### Computed density of states near the Fermi level, mean nearest-neighbour distance and density of states at the Fermi level for a set of crystals with the bcc structure

Listed below are the density of states near the Fermi level, mean nearest-neighbour distance and density of states at the Fermi level of 6 crystals with the bcc structure, as obtained from calculations at the revTPSS level with VASP 6.6.1.

```
crystal  DOS within 0.2 eV of the Fermi level (states/eV per atom)  mean nearest-neighbour distance (Å)  DOS at the Fermi level (states/eV per atom)
Nb                                                            1.48                                2.858                                          1.5
Ta                                                            1.29                                2.848                                          1.3
Ti                                                            2.16                                2.781                                          2.1
Mo                                                            0.60                                2.724                                          0.6
W                                                             0.43                                2.721                                          0.4
Fe                                                            0.91                                2.423                                          0.9
```

The data suggest a general tendency: where the mean nearest-neighbour distance is larger, the density of states at the Fermi level is usually higher too. Nb and Ti go against this tendency. Nb has the larger mean nearest-neighbour distance of the two (2.858 Å against 2.781 Å). Yet its density of states at the Fermi level is lower: 1.5 states/eV per atom against 2.1 states/eV per atom. Of all entries, Nb has the largest mean nearest-neighbour distance and Fe the smallest mean nearest-neighbour distance, at 2.858 Å and 2.423 Å respectively.